Data set: formation energy, lattice parameter b and volume per atom of crystals of space group P2/m that contain carbon

We calculate the formation energy, lattice parameter b and volume per atom of 19 crystals of space group P2/m that contain carbon with PBEsol, running Quantum ESPRESSO, and collect the results in this table. The formula alone fixes the mean atomic mass, so this column is not a calculated result.

| crystal | formation energy (eV/atom) | mean atomic mass (u) | b (Å) | volume per atom (Å³) |
|---|---|---|---|---|
| SrNb2C2 | 0.11 | 59.49 | 3.20 | 16.996 |
| Ta2W2CN | -0.48 | 125.93 | 3.05 | 12.765 |
| VWCN | -0.56 | 65.20 | 2.85 | 9.305 |
| Ta3NbC2 | -0.64 | 109.96 | 3.10 | 13.664 |
| Nb6P5C | -0.70 | 60.36 | 3.40 | 15.117 |
| TiTa2VC4 | -0.71 | 63.59 | 3.07 | 10.160 |
| Ti6TaWC8 | -0.81 | 46.75 | 3.05 | 10.067 |
| TiNbC2 | -0.82 | 41.20 | 3.10 | 10.471 |
| Ti3Ta2NbC6 | -0.85 | 55.87 | 3.09 | 10.453 |
| TiTaC2 | -0.86 | 63.21 | 3.09 | 10.447 |
| ZrHf2C3 | -0.99 | 80.71 | 3.27 | 12.397 |
| Ta6CN5 | -1.03 | 97.31 | 3.11 | 10.557 |
| V6CN5 | -1.10 | 32.31 | 2.89 | 8.496 |
| Nb6CN5 | -1.12 | 53.29 | 3.10 | 10.592 |
| ZrHf2C2N | -1.37 | 81.04 | 3.25 | 12.121 |
| Hf3Nb3CN5 | -1.48 | 74.69 | 3.15 | 11.073 |
| ZrHfCN | -1.52 | 73.93 | 3.24 | 12.051 |
| Ti6CN5 | -1.82 | 30.77 | 2.98 | 9.386 |
| Zr3Hf3CN5 | -1.83 | 74.27 | 3.21 | 11.738 |

A larger volume per atom generally goes with a larger lattice parameter b in this table. Ta2W2CN and Ta6CN5 run against this tendency: Ta2W2CN has the larger volume per atom (12.765 Å³ against 10.557 Å³), yet its lattice parameter b is smaller (3.05 Å against 3.11 Å). The mean volume per atom is 9.320 Å³ among the 3 crystals that contain vanadium and 11.868 Å³ among the others.